## Computed values of elastic constant C11 and elastic constant C33: crystals of space group R-3m

For each of 19 crystals of space group R-3m, the table gives elastic constant C11 and elastic constant C33. The values come from calculations with PBE, carried out in the unnamed plane-wave code.

\begin{tabular}{lrr}
\hline
crystal & C11 (GPa) & C33 (GPa) \\
\hline
Sc3AlN4 & 417.56 & 452.6 \\
Sc3GaN4 & 395.09 & 411.9 \\
Sc3InN4 & 383.58 & 378.8 \\
InAlN2 & 380.29 & 443.8 \\
TiNbAl2Ru4 & 355.67 & 357.3 \\
LiGaO2 & 311.89 & 203.9 \\
Mg3Zn2O5 & 291.25 & 309.1 \\
CoO & 248.04 & 369.9 \\
MnO & 240.45 & 193.4 \\
CsTe2O6 & 194.75 & 182.3 \\
Al4CuIr & 164.24 & 182.6 \\
Ge2SeS & 118.16 & 103.6 \\
Pb2SeS & 85.47 & 74.2 \\
In2SbP & 84.17 & 85.2 \\
RbKCu2O3 & 76.74 & 21.1 \\
KBiS2 & 75.09 & 60.1 \\
LiInAg6O4 & 67.85 & 62.8 \\
InPb & 51.25 & 55.3 \\
KBiTe2 & 47.85 & 37.8 \\
\hline
\end{tabular}

Crystals with a higher elastic constant C33 tend to have a higher elastic constant C11. The tendency does not hold in every case. Compare CoO and LiGaO2: the former has the higher elastic constant C33 (369.9 GPa against 203.9 GPa), but its elastic constant C11 is lower (248.04 GPa against 311.89 GPa). Going down the group, the elastic constant C11 diminishes steadily: Sc3AlN4 417.56 GPa, Sc3GaN4 395.09 GPa, Sc3InN4 383.58 GPa. The 4 crystals that contain nitrogen have a mean elastic constant C11 of 394.13 GPa, the remaining ones a mean of 160.86 GPa. The highest elastic constant C11 in the table belongs to Sc3AlN4 (417.56 GPa), the lowest elastic constant C11 to KBiTe2 (47.85 GPa).